# Table of maximum shift of a host atom and outward shift of the neighbours across point defects in crystals that contain germanium

For 9 point defects in crystals that contain germanium we calculated the maximum shift of a host atom and outward shift of the neighbours with PBEsol, using GPAW. The results are collected in the table below.

```
crystal   crystal structure                                                defect  max. shift of a host atom (Å)  mean outward shift of neighbours (Å)
Si5Ge6Sn               Pmm2            Si vacancy (site 1 of 3), cell of 23 atoms                          0.754                                 -0.35
SiGe2                  P3m1            Ge vacancy (site 6 of 8), cell of 35 atoms                          0.514                                 -0.48
SiGe15                 P3m1          Ge vacancy (site 12 of 15), cell of 47 atoms                          0.450                                 -0.44
Si3Ge                  Cmcm  Si vacancy (next to 1 Ge and 3 Si), cell of 31 atoms                          0.425                                 -0.26
Ge2TeS                  R3m     Te-on-Ge antisite (6-fold site), cell of 28 atoms                          0.368                                  0.18
SiGe                    R3m            Si vacancy (site 5 of 5), cell of 29 atoms                          0.362                                 -0.34
Si3Ge3N8                P-6                   Si-on-Ge antisite, cell of 28 atoms                          0.093                                 -0.08
Si2Ge3Sn               P3m1    Si-on-Ge antisite (next to 4 Ge), cell of 24 atoms                          0.044                                 -0.04
Si7Ge                   R3m     Ge-on-Si antisite (site 1 of 7), cell of 32 atoms                          0.041                                  0.03
```

Of the crystals listed, the Si vacancy in Si5Ge6Sn has the largest maximum shift of a host atom (0.754 Å) and the Ge-on-Si antisite in Si7Ge has the smallest maximum shift of a host atom (0.041 Å). The table shows an inverse tendency between maximum shift of a host atom and outward shift of the neighbours. A larger maximum shift of a host atom mostly comes with a smaller outward shift of the neighbours. The Te-on-Ge antisite in Ge2TeS and the Si-on-Ge antisite in Si3Ge3N8 go against this tendency. The maximum shift of a host atom of the Te-on-Ge antisite in Ge2TeS (0.368 Å) is larger than that of the Si-on-Ge antisite in Si3Ge3N8 (0.093 Å), yet its outward shift of the neighbours (0.18 Å) is larger than the outward shift of the neighbours of the Si-on-Ge antisite in Si3Ge3N8 (-0.08 Å). Although the maximum shift of a host atom of the Te-on-Ge antisite in Ge2TeS (0.368 Å) almost matches that of the Si vacancy in SiGe (0.362 Å), the outward shift of the neighbours does not: 0.18 Å against -0.34 Å.